Defect formation energy, maximum shift of a host atom and density of states near the Fermi level for point defects in crystals that contain copper

This table lists defect formation energy, maximum shift of a host atom and density of states near the Fermi level for 11 point defects in crystals that contain copper. All values were calculated with r2SCAN in the unnamed code.

| crystal | crystal structure | defect | defect formation energy (eV) | max. shift of a host atom (Å) | DOS within 0.4 eV of the Fermi level (states/eV per atom) |
|---|---|---|---|---|---|
| ZnCuO2 | P3m1 | Zn-on-Cu antisite (site 3 of 3), cell of 48 atoms | -2.023 | 0.05 | 0.7 |
| Sc3AlCu2 | P4/mmm | Sc vacancy (8-fold site), cell of 23 atoms | 2.216 | 0.89 | 0.6 |
| ThCu2H2 | P6/mmm | H vacancy, cell of 29 atoms | 0.425 | 0.07 | 0.5 |
| Cu6SeS5 | P3m1 | Cu vacancy (site 1 of 6), cell of 35 atoms | 0.543 | 0.12 | 0.4 |
| In4CuAg | I422 | Ag-on-Cu antisite, cell of 24 atoms | -0.163 | 0.08 | 0.4 |
| MnInCu4 | P6_3mc | Mn-on-In antisite, cell of 36 atoms | 0.504 | 0.05 | 0.3 |
| Cu3AsS4 | P-43m | Cl interstitial, cell of 33 atoms | 1.343 | 2.64 | 0.3 |
| LaCu7O12 | Im-3 | La-on-Cu antisite (6-fold site), cell of 40 atoms | -4.261 | 0.28 | 0.3 |
| In5CuSe8 | F-43m | Cu-on-Se antisite (next to 1 Cu and 3 In), cell of 28 atoms | 3.316 | 0.33 | 0.2 |
| Cu2H | R-3m | H vacancy, cell of 35 atoms | -0.251 | 0.05 | 0.2 |
| CuAsS | Pnma | As interstitial, cell of 25 atoms | 2.404 | 0.78 | 0.1 |

A higher defect formation energy tends to go with a larger maximum shift of a host atom. The Mn-on-In antisite in MnInCu4 and the La-on-Cu antisite in LaCu7O12 run against this tendency. The defect formation energy of the Mn-on-In antisite in MnInCu4 is higher, at 0.504 eV against -4.261 eV. Yet its maximum shift of a host atom is smaller, at 0.05 Å against 0.28 Å. The 3 crystals that contain sulfur have a mean maximum shift of a host atom of 1.18 Å. The others have a mean of 0.23 Å.

Defect energies use the pure elements as the reference for exchanged atoms. Every defect is neutral.